The lattice parameter a and minimum optical phonon frequency of 6 crystals of space group P-4m2 that contain phosphorus are given below. These values come from calculations with AM05 in SIESTA. One column is not a calculated result. The mean atomic mass follows from the formula of each crystal.

```
crystal   a (Å)  min. optical phonon at Γ (cm⁻¹)  mean atomic mass (u)
Al4AsP3  3.9232                             93.8                  34.5
YGaP2    4.0740                             61.1                  55.1
Ga2SbP   4.1145                             68.7                  73.0
Al2SbP   4.1293                             95.2                  51.7
In4AsP3  4.2270                             51.3                  78.4
In2SbP   4.4152                             49.3                  95.6
```

There is a general trend between the mean atomic mass and the lattice parameter a. It is not strict, but a higher mean atomic mass mostly means a larger lattice parameter a. An exception to the trend: YGaP2 has a higher mean atomic mass than Al2SbP (55.1 u against 51.7 u), but a smaller lattice parameter a (4.0740 Å against 4.1293 Å). A group series is Al2SbP 4.1293 Å, Ga2SbP 4.1145 Å, In2SbP 4.4152 Å. Here one element moves down its group. The lattice parameter a, however, follows no steady trend.